For 9 crystals that contain tin, we calculated the maximum zone-centre phonon frequency without LO shift and formation energy with PBE, using the unnamed code. The results are collected in the table below.

| crystal | structure | max. phonon at Γ, no LO shift (cm⁻¹) | formation energy (eV/atom) |
|---|---|---|---|
| Ba4Zr5SnO15 | Cmmm | 750.93 | -3.09 |
| Ba2SrSn3O9 | P4/mmm | 720.85 | -2.16 |
| Ba2SrSn3O9 | Cmmm | 716.21 | -2.16 |
| Zr2TiSnO8 | I-42m | 696.72 | -2.78 |
| HgSiSnO | R3m | 521.00 | -0.14 |
| SiSn11 | Cm | 292.90 | 0.04 |
| Ni2AuSn | Heusler | 184.15 | -0.10 |
| InSn | NiAs type | 115.76 | 0.10 |
| Ba4CdHgSn2 | R-3m | 89.33 | -0.60 |

A higher maximum zone-centre phonon frequency without LO shift is mostly accompanied by a lower formation energy in this set, though not in every case. An example that departs from the trend is SiSn11. Its maximum zone-centre phonon frequency without LO shift of 292.90 cm⁻¹ lies above the 89.33 cm⁻¹ of Ba4CdHgSn2, yet its formation energy is higher: 0.04 eV/atom against -0.60 eV/atom. The values of the maximum zone-centre phonon frequency without LO shift span a range between Ba4CdHgSn2, at 89.33 cm⁻¹, and Ba4Zr5SnO15, at 750.93 cm⁻¹.

Whether each of these crystals can actually be made is not shown by such calculations. Some of them are known only on paper.